The ionisation energy, minimum direct gap, electron affinity and surface energy of films with (11-20) faces

Listed here are 15 films with (11-20) faces with their ionisation energy, minimum direct gap, electron affinity and surface energy, all calculated with PBE using Quantum ESPRESSO 7.5.

| crystal | crystal structure | film | ionisation energy (eV) | minimum direct gap (eV) | electron affinity (eV) | surface energy (J/m²) |
|---|---|---|---|---|---|---|
| Ca2NF(11-20) | R-3m | 5.3 Å | 2.8 | 0.508 | 2.42 | 1.3 |
| ZnGeN2(11-20) | R3m | 6.4 Å | 5.6 | 0.750 | 4.89 | 1.1 |
| LiScS2(11-20) | R-3m | 7.4 Å | 5.5 | 2.011 | 3.50 | 0.8 |
| GeSn3C2(11-20) | P3m1 | 7.6 Å | 4.4 | 0.333 | 4.09 | 0.7 |
| Ga2PN(11-20) | P3m1 | 5.3 Å | 5.4 | 1.182 | 4.43 | 0.5 |
| GaIn2As3(11-20) | P3m1 | 6.4 Å | 5.0 | 0.855 | 4.43 | 0.5 |
| MgCdS2(11-20) | P3m1 | 6.2 Å | 6.2 | 2.527 | 3.69 | 0.4 |
| AlInS3(11-20) | R3c | 6.4 Å | 6.1 | 1.200 | 4.94 | 0.4 |
| Ga2AsN(11-20) | R3m | 5.5 Å | 4.9 | 0.659 | 4.58 | 0.4 |
| Ba2ScTaS6(11-20) | R-3 | 7.1 Å | 6.0 | 1.574 | 4.41 | 0.4 |
| MgZn3Te2S2(11-20) | P3m1 | 4.2 Å | 5.8 | 2.757 | 3.01 | 0.2 |
| GeTe(11-20) | R3m | 4.2 Å | 4.6 | 0.722 | 4.07 | 0.2 |
| Sr2IBrCl2(11-20) | R3m | 4.8 Å | 6.4 | 4.090 | 2.26 | 0.2 |
| In2BAs3(11-20) | P3m1 | 4.1 Å | 5.2 | 1.478 | 3.78 | 0.1 |
| NaSbSeS(11-20) | R3m | 4.1 Å | 4.7 | 2.057 | 2.86 | 0.1 |

- On the whole, a higher ionisation energy goes with a larger minimum direct gap.
- The tendency does not hold for ZnGeN2(11-20) and NaSbSeS(11-20). Here the crystal with the higher ionisation energy, ZnGeN2(11-20) (5.6 eV against 4.7 eV), has the smaller minimum direct gap (0.750 eV against 2.057 eV).
- Of the crystals listed, 3 contain germanium. Their mean minimum direct gap is 0.602 eV, compared with 1.742 eV for the others.
- The largest minimum direct gap in the table belongs to Sr2IBrCl2(11-20), at 4.090 eV, and the smallest to GeSn3C2(11-20), at 0.333 eV.